Crystals of space group P6_3/mmc compared by Young's modulus and transverse speed of sound

Below are the Young's modulus and transverse speed of sound of 14 crystals of space group P6_3/mmc. Each value was computed with PBE in the unnamed code.

```
crystal    Young's modulus (GPa)  transverse speed of sound (km/s)
C                           1120                             12.24
WMoN2                        516                              4.03
TiMoN2                       506                              5.36
AlW3C2                       265                              2.76
AlCuO2                       207                              4.01
GaN                          202                              3.68
GaInO3                       191                              3.36
GaCuO2                       156                              3.12
Si                           150                              5.19
CuScO2                       126                              3.23
InCuO2                        99                              2.43
KBa3Ru2O9                     71                              2.34
Li2S                          43                              3.03
CsNiCl3                       17                              1.37
```

There is a general tendency for the transverse speed of sound to be higher where the Young's modulus is higher. The tendency does not hold for AlW3C2 and Si. The Young's modulus of AlW3C2, 265 GPa, is higher than that of Si, 150 GPa, but its transverse speed of sound, 2.76 km/s, is lower than the 5.19 km/s of Si.